## Effective electron mass and mean nearest-neighbour distance of crystals that contain antimony

Calculations with r2SCAN, run in VASP 6.6.1, provide the effective electron mass and mean nearest-neighbour distance of the 8 crystals that contain antimony listed below.

```
crystal	structure	electron mass (mₑ)	mean nearest-neighbour distance (Å)
Li3SbO4	P-43n	0.536	1.9498
BaHfSb2O8	P-3m1	0.442	1.9648
AlB2SbP2	P3m1	0.362	2.1288
Al7Sb3P4	R3m	0.370	2.4436
Al6Sb3As2P	Pm	0.206	2.5057
AlIn2Sb2P	I-4m2	0.060	2.6389
GaAlSb2	Pmn2_1	0.161	2.6619
Ca6Sb3Br2Cl	P31m	0.352	2.9621
```

A larger mean nearest-neighbour distance is usually accompanied by a smaller effective electron mass in this table. An exception is Ca6Sb3Br2Cl compared with AlIn2Sb2P. Its mean nearest-neighbour distance is larger: 2.9621 Å versus 2.6389 Å. Its effective electron mass is larger: 0.352 mₑ versus 0.060 mₑ. The extremes of the mean nearest-neighbour distance in this set are Ca6Sb3Br2Cl, at 2.9621 Å, and Li3SbO4, at 1.9498 Å, the former being the largest and the latter the smallest.